Computed values for crystals of three elements: entropy at 298 K, bulk modulus, c-axis lattice thermal conductivity at 300 K and elastic constant C44

For 15 crystals of three elements, the entropy at 298 K, bulk modulus, c-axis lattice thermal conductivity at 300 K and elastic constant C44 were calculated with PBEsol using VASP, and the results are collected in the following table.

```json
[
  {"crystal": "K4HgP2", "structure": "R-3m", "entropy at 298 K (J/(K·mol of atoms))": 43.3, "bulk modulus (GPa)": 18.0, "c-axis lattice thermal conductivity at 300 K (W/(m K))": 1, "C44 (GPa)": 6.0},
  {"crystal": "K2PtC2", "structure": "P-3m1", "entropy at 298 K (J/(K·mol of atoms))": 33.1, "bulk modulus (GPa)": 43.4, "c-axis lattice thermal conductivity at 300 K (W/(m K))": 20, "C44 (GPa)": 6.1},
  {"crystal": "KZnAs", "structure": "P6_3/mmc", "entropy at 298 K (J/(K·mol of atoms))": 39.4, "bulk modulus (GPa)": 35.4, "c-axis lattice thermal conductivity at 300 K (W/(m K))": 1, "C44 (GPa)": 15.4},
  {"crystal": "InTlTe2", "structure": "I4/mcm", "entropy at 298 K (J/(K·mol of atoms))": 53.9, "bulk modulus (GPa)": 26.9, "c-axis lattice thermal conductivity at 300 K (W/(m K))": 1, "C44 (GPa)": 17.0},
  {"crystal": "CdHgS2", "structure": "P-4m2", "entropy at 298 K (J/(K·mol of atoms))": 39.9, "bulk modulus (GPa)": 60.9, "c-axis lattice thermal conductivity at 300 K (W/(m K))": 2, "C44 (GPa)": 24.8},
  {"crystal": "CaMg2Bi2", "structure": "P-3m1", "entropy at 298 K (J/(K·mol of atoms))": 40.2, "bulk modulus (GPa)": 38.3, "c-axis lattice thermal conductivity at 300 K (W/(m K))": 4, "C44 (GPa)": 26.2},
  {"crystal": "CaCd2As2", "structure": "P-3m1", "entropy at 298 K (J/(K·mol of atoms))": 40.0, "bulk modulus (GPa)": 56.1, "c-axis lattice thermal conductivity at 300 K (W/(m K))": 2, "C44 (GPa)": 28.4},
  {"crystal": "CdZnS2", "structure": "P-4m2", "entropy at 298 K (J/(K·mol of atoms))": 33.0, "bulk modulus (GPa)": 69.6, "c-axis lattice thermal conductivity at 300 K (W/(m K))": 14, "C44 (GPa)": 33.7},
  {"crystal": "Ga2CdS4", "structure": "I-4", "entropy at 298 K (J/(K·mol of atoms))": 30.5, "bulk modulus (GPa)": 41.2, "c-axis lattice thermal conductivity at 300 K (W/(m K))": 8, "C44 (GPa)": 34.2},
  {"crystal": "MgSiAs2", "structure": "I-42d", "entropy at 298 K (J/(K·mol of atoms))": 29.7, "bulk modulus (GPa)": 62.6, "c-axis lattice thermal conductivity at 300 K (W/(m K))": 11, "C44 (GPa)": 41.0},
  {"crystal": "ZnCO3", "structure": "R-3c", "entropy at 298 K (J/(K·mol of atoms))": 16.2, "bulk modulus (GPa)": 131.3, "c-axis lattice thermal conductivity at 300 K (W/(m K))": 5, "C44 (GPa)": 43.5},
  {"crystal": "ZnGeAs2", "structure": "I-42d", "entropy at 298 K (J/(K·mol of atoms))": 33.9, "bulk modulus (GPa)": 68.4, "c-axis lattice thermal conductivity at 300 K (W/(m K))": 19, "C44 (GPa)": 52.1},
  {"crystal": "AlGa2As3", "structure": "I-4m2", "entropy at 298 K (J/(K·mol of atoms))": 31.3, "bulk modulus (GPa)": 70.3, "c-axis lattice thermal conductivity at 300 K (W/(m K))": 23, "C44 (GPa)": 53.5},
  {"crystal": "Sc2AlN3", "structure": "P-3m1", "entropy at 298 K (J/(K·mol of atoms))": 14.0, "bulk modulus (GPa)": 225.1, "c-axis lattice thermal conductivity at 300 K (W/(m K))": 22, "C44 (GPa)": 146.5},
  {"crystal": "GaAl3N4", "structure": "I-42m", "entropy at 298 K (J/(K·mol of atoms))": 11.9, "bulk modulus (GPa)": 198.2, "c-axis lattice thermal conductivity at 300 K (W/(m K))": 92, "C44 (GPa)": 171.9}
]
```

A higher bulk modulus usually goes together with a higher c-axis lattice thermal conductivity at 300 K in this table. A case that does not fit is that of ZnCO3 and K2PtC2. The bulk modulus is 131.3 GPa for ZnCO3 and 43.4 GPa for K2PtC2, and the c-axis lattice thermal conductivity at 300 K is 5 W/(m K) and 20 W/(m K), so the crystal with the higher bulk modulus here has the lower c-axis lattice thermal conductivity at 300 K. The 3 crystals that contain aluminium have a mean c-axis lattice thermal conductivity at 300 K of 46 W/(m K), compared with 7 W/(m K) for the others.